## Crystals that contain bismuth: elastic constant C11, Debye temperature and longitudinal speed of sound from calculation

This table gathers elastic constant C11, Debye temperature and longitudinal speed of sound for 15 crystals that contain bismuth. All of them came from PET-OMAD-S calculations run in UPET 0.3.1.

| crystal | structure | C11 (GPa) | elastic Debye temperature (K) | longitudinal speed of sound (km/s) |
|---|---|---|---|---|
| Tl3BiSe3 | R3m | 38.96 | 108.9 | 2.0 |
| K4CdBi2 | R-3m | 19.87 | 112.0 | 2.2 |
| CsBi | P4/mmm | 50.80 | 152.5 | 2.5 |
| NaBi | P4/mmm | 77.74 | 161.7 | 2.7 |
| BaCaPd4Bi4 | I4/mmm | 74.77 | 153.8 | 3.0 |
| AlInBi2 | P3m1 | 58.80 | 156.6 | 3.0 |
| Sr2Bi | I4/mmm | 46.12 | 184.2 | 3.1 |
| Ga4CdBi4S | R3m | 68.53 | 166.0 | 3.1 |
| Lu2Pt2BiSb | R3m | 165.17 | 227.8 | 3.6 |
| GaIr2Bi | P-6m2 | 166.77 | 215.1 | 3.7 |
| YPdBi | half-Heusler | 134.54 | 242.2 | 3.9 |
| Al2GaBiAs2 | P3m1 | 89.25 | 252.6 | 4.1 |
| CaMg2BiN | P4/mmm | 127.56 | 388.1 | 5.1 |
| BiPO4 | I4_1/a | 215.51 | 336.3 | 5.2 |
| Li2NbBiO6 | R3 | 183.37 | 499.9 | 5.7 |

The highest longitudinal speed of sound belonged to Li2NbBiO6 (5.7 km/s), the lowest to Tl3BiSe3 (2.0 km/s). Broadly, the crystals with the higher Debye temperatures were also those with the higher longitudinal speeds of sound. One exception was NaBi compared with BaCaPd4Bi4. Its Debye temperature was higher, at 161.7 K versus 153.8 K, but its longitudinal speed of sound, at 2.7 km/s, was lower than the 3.0 km/s of BaCaPd4Bi4.